Poisson's ratio, elastic constant C13, elastic constant C33 and lattice parameter a for a set of crystals of space group P-4m2 that contain phosphorus

The Poisson's ratio, elastic constant C13, elastic constant C33 and lattice parameter a listed here for 10 crystals of space group P-4m2 that contain phosphorus are calculated values (r2SCAN, VASP).

```
crystal,Poisson's ratio,C13 (GPa),C33 (GPa),a (Å)
In2BiP,0.305,37.53,71.0,4.46
In2SbP,0.287,41.15,78.0,4.40
In3AgP2Te2,0.325,42.98,72.7,4.32
In3CuP2Te2,0.295,45.86,81.8,4.28
In3AuP2Te2,0.329,47.56,78.0,4.33
In2AsP,0.283,49.41,91.5,4.25
Ga2AsP,0.225,55.39,127.5,3.93
Al2GaInP4,0.261,61.74,124.3,3.94
Ga2PN,0.257,92.37,165.3,3.53
Al2PN,0.270,103.51,158.3,3.48
```

No crystal in the table exceeds In2BiP in lattice parameter a (4.46 Å), and none falls below Al2PN (3.48 Å). On the whole, the elastic constant C13 is lower for crystals whose lattice parameter a is larger. An exception: In3AuP2Te2 has a larger lattice parameter a than In3AgP2Te2 (4.33 Å against 4.32 Å), yet its elastic constant C13 is higher (47.56 GPa against 42.98 GPa). In the series In3CuP2Te2 4.28 Å, In3AgP2Te2 4.32 Å, In3AuP2Te2 4.33 Å, where one element moves down its group, the lattice parameter a rises at each step.